We used VASP 6.6.1 with TASK to calculate the minimum direct gaps of 9 crystals of space group R3m. The table shows what came out. The geometries were relaxed first, using HSE06+D3, and then kept fixed for these calculations. The mean atomic mass in the table is not a calculated result, since it follows directly from the formula.

```
crystal   minimum direct gap (eV)  mean atomic mass (u)
Sb2TeSe2                    0.767                105.81
InSe                        1.605                 96.90
MoSe2                       1.752                 84.63
AuCN                        4.699                 74.33
MoS2                        2.017                 53.36
AgCN                        4.976                 44.63
SeCO                        5.393                 35.66
CuCN                        3.656                 29.85
CSO                         6.141                 20.02
```

When we compare the minimum direct gap with the mean atomic mass, we see that a larger minimum direct gap usually comes with a lower mean atomic mass. This does not hold for AgCN and CuCN, though: the minimum direct gap of AgCN is larger (4.976 eV compared with 3.656 eV), yet its mean atomic mass is higher than that of CuCN (44.63 u compared with 29.85 u). For the 5 crystals in the table that contain carbon, the mean minimum direct gap comes to 4.973 eV. For all the others it is 1.535 eV. The series CuCN 3.656 eV, AgCN 4.976 eV, AuCN 4.699 eV swaps one element for the next one down its group, and the minimum direct gap goes up at some steps and down at others. The minimum direct gap ranges from 0.767 eV for Sb2TeSe2 up to 6.141 eV for CSO.